# Crystals of four elements and their maximum atomic spin moment and band gap

I ran 8 crystals of four elements through GPAW 26.7.0 at the HSE06@PBE level. The table gives their maximum atomic spin moment and band gap. All crystal structures come from an earlier relaxation with PBE. The mean atomic mass only depends on the formula. It isn't one of the calculated values.

| crystal | mean atomic mass (u) | max. spin moment of an atom (μB) | band gap (eV) |
|---|---|---|---|
| Sr2YRuO6 (R-3) | 46.12 | 2.003 | 2.2 |
| KIn2MoF6 (Fm-3m) | 47.87 | 2.452 | 1.8 |
| LiLa2RuO6 (P2_1/c) | 48.18 | 1.926 | 2.2 |
| Zr2HfMoO8 (P-4m2) | 48.74 | 1.673 | 2.5 |
| Cs2NaMoF6 (Fm-3m) | 49.87 | 2.460 | 4.3 |
| Sr2LaRuO6 (R-3) | 51.12 | 2.022 | 2.3 |
| ZrHf2MoO8 (Amm2) | 56.01 | 1.659 | 2.8 |
| K2ReBr3Cl3 (R3m) | 67.83 | 2.204 | 2.6 |

I looked for a relation between maximum atomic spin moment and mean atomic mass. In this table there isn't a clear one. The mean maximum atomic spin moment is 1.857 μB for the 5 crystals that contain oxygen. For all others it is 2.372 μB. ZrHf2MoO8 has the smallest maximum atomic spin moment here, 1.659 μB. At the other end is Cs2NaMoF6, with 2.460 μB.